Calculated electron affinity, minimum direct gap and ionisation energy of films with (001) faces

The following table contains electron affinity, minimum direct gap and ionisation energy for 11 films with (001) faces. The values were calculated with VASP at the HSE06 level. Structural relaxation was carried out in advance with PBEsol.

```
crystal	crystal structure	film	electron affinity (eV)	minimum direct gap (eV)	ionisation energy (eV)
CO2(001)	P4_12_12	7.0 Å	3.0	7.7	10.5
ZrGeO4(001)	I4_1/a	7.9 Å	3.1	5.7	8.7
NaBH4(001)	P4_2/nmc	11.6 Å	0.8	6.9	7.7
KCl(001)	rock salt	6.2 Å	1.1	6.2	7.2
GeSnO4(001)	P-42_1m	12.2 Å	5.4	1.7	7.1
ZrO2(001)	P4_2/mnm	9.7 Å	1.7	5.4	7.1
ZrHfO4(001)	–	7 Å, O at the surface	1.7	5.3	6.9
La2O3(001)	P-3m1	12.1 Å	1.1	5.6	6.4
AlInSi2O7(001)	–	9 Å, In at the surface	2.4	3.5	6.0
PbTe(001)	rock salt	19.3 Å	3.5	1.4	4.9
PbS(001)	rock salt	8.9 Å	3.3	1.4	4.7
```

The minimum direct gap is mostly larger where the ionisation energy is higher. An exception is formed by GeSnO4(001) and La2O3(001): the ionisation energy of GeSnO4(001) (7.1 eV) is higher than that of La2O3(001) (6.4 eV), yet its minimum direct gap (1.7 eV) is smaller than that of La2O3(001) (5.6 eV). The ionisation energy of KCl(001) (7.2 eV) is nearly the same as that of GeSnO4(001) (7.1 eV), but the minimum direct gap differs clearly: 6.2 eV against 1.7 eV.